## Calculated density and formation energy of crystals of space group Pm

The table lists the density and formation energy of 11 crystals of space group Pm, all calculated with PET-OMat-S+D3(BJ) in UPET.

| crystal | density (g/cm³) | formation energy (eV/atom) |
|---|---|---|
| In8As5P3 | 5.2 | -0.17 |
| SiGe3Sn2N8 | 5.3 | -0.18 |
| InSb3Te5Se | 6.6 | -0.19 |
| Sb2TeSeS | 5.9 | -0.25 |
| SiGe5N8 | 4.9 | -0.37 |
| HgPb3SeS3 | 6.6 | -0.38 |
| ZnCd3Te2SeS | 5.5 | -0.43 |
| Bi2SbAsS4I4 | 6.0 | -0.53 |
| Si3Ge2SnN8 | 4.6 | -0.60 |
| Mo2TeSe2S | 7.0 | -0.65 |
| Y2Al3B3N8 | 4.1 | -1.04 |

The highest formation energy belongs to In8As5P3 (-0.17 eV/atom), the lowest formation energy to Y2Al3B3N8 (-1.04 eV/atom). Knowing the density of a crystal here says little about its formation energy.